## Crystals that contain aluminium and their calculated phonon-limited resistivity at 300 K and electron–phonon coupling constant

For this part of the work we calculated the phonon-limited resistivity at 300 K and electron–phonon coupling constant of 7 crystals that contain aluminium, using r2SCAN as implemented in the unnamed code, and the results are collected in the table below. No calculation stands behind the mean atomic mass, which we obtained from the formula of each crystal.

```json
[
  {"crystal": "Al2NiRu", "structure": "P4/mmm", "resistivity from phonons at 300 K (μΩ cm)": 8.68, "mean atomic mass (u)": 53.4, "electron–phonon coupling λ": 0.198},
  {"crystal": "Al2Ni", "structure": "P2_1/m", "resistivity from phonons at 300 K (μΩ cm)": 21.28, "mean atomic mass (u)": 37.6, "electron–phonon coupling λ": 0.429},
  {"crystal": "Al3RhRu2", "structure": "Cmmm", "resistivity from phonons at 300 K (μΩ cm)": 8.08, "mean atomic mass (u)": 64.3, "electron–phonon coupling λ": 0.291},
  {"crystal": "Al5Ru", "structure": "I4/mcm", "resistivity from phonons at 300 K (μΩ cm)": 51.76, "mean atomic mass (u)": 39.3, "electron–phonon coupling λ": 0.596},
  {"crystal": "Ta2Al3Co", "structure": "R-3m", "resistivity from phonons at 300 K (μΩ cm)": 39.82, "mean atomic mass (u)": 83.6, "electron–phonon coupling λ": 0.386},
  {"crystal": "Ti2Al", "structure": "P6_3/mmc", "resistivity from phonons at 300 K (μΩ cm)": 56.16, "mean atomic mass (u)": 40.9, "electron–phonon coupling λ": 0.471},
  {"crystal": "ZrTaAl2", "structure": "P4/mmm", "resistivity from phonons at 300 K (μΩ cm)": 15.36, "mean atomic mass (u)": 81.5, "electron–phonon coupling λ": 0.426}
]
```

Looking across the table, the phonon-limited resistivity at 300 K and the electron–phonon coupling constant mostly move together, so that a higher phonon-limited resistivity at 300 K usually comes with a larger electron–phonon coupling constant. The comparison between Al2NiRu and Al3RhRu2 runs the other way. Although the phonon-limited resistivity at 300 K of Al2NiRu is higher, at 8.68 μΩ cm against 8.08 μΩ cm, its electron–phonon coupling constant is smaller, at 0.198 against 0.291. The largest electron–phonon coupling constant in the table belongs to Al5Ru (0.596), and the smallest to Al2NiRu (0.198).